Comparing density, band gap and mean nearest-neighbour distance across crystals that contain nitrogen

For 10 crystals that contain nitrogen, we compute the density, band gap and mean nearest-neighbour distance with LDA, using GPAW, and collect the results in the table below. LDA usually gives band gaps that are smaller than the measured values.

| crystal | density (g/cm³) | band gap (eV) | mean nearest-neighbour distance (Å) |
|---|---|---|---|
| TaNbN2 (P-6m2) | 12.1 | 0.000 | 2.20 |
| Nb8C3N3 (C222) | 8.3 | 0.000 | 2.13 |
| Ti2Nb3N5 (P-6m2) | 7.4 | 0.000 | 2.16 |
| GaInN2 (I-42d) | 6.7 | 0.572 | 2.00 |
| Cu2BrN (C2) | 6.0 | 0.000 | 2.04 |
| Nb3Al3N8 (P-6) | 4.2 | 0.510 | 1.85 |
| Ca2ZnN2 (I4/mmm) | 3.8 | 0.640 | 2.02 |
| Al2GaPN2 (P3m1) | 3.8 | 0.000 | 1.99 |
| AlBN2 (P3m1) | 3.4 | 4.007 | 1.63 |
| Al5BN6 (P3m1) | 3.3 | 4.413 | 1.79 |

The band gap and the mean nearest-neighbour distance mostly move in opposite directions: a larger band gap usually comes with a smaller mean nearest-neighbour distance. The trend breaks for Ca2ZnN2 and Nb3Al3N8. Although the band gap of Ca2ZnN2 is larger (0.640 eV, compared with 0.510 eV for Nb3Al3N8), the mean nearest-neighbour distance of Ca2ZnN2 is larger (2.02 Å, compared with 1.85 Å). Averaged over the 4 crystals that contain aluminium, the band gap is 2.232 eV. For the remaining crystals, the mean is 0.202 eV.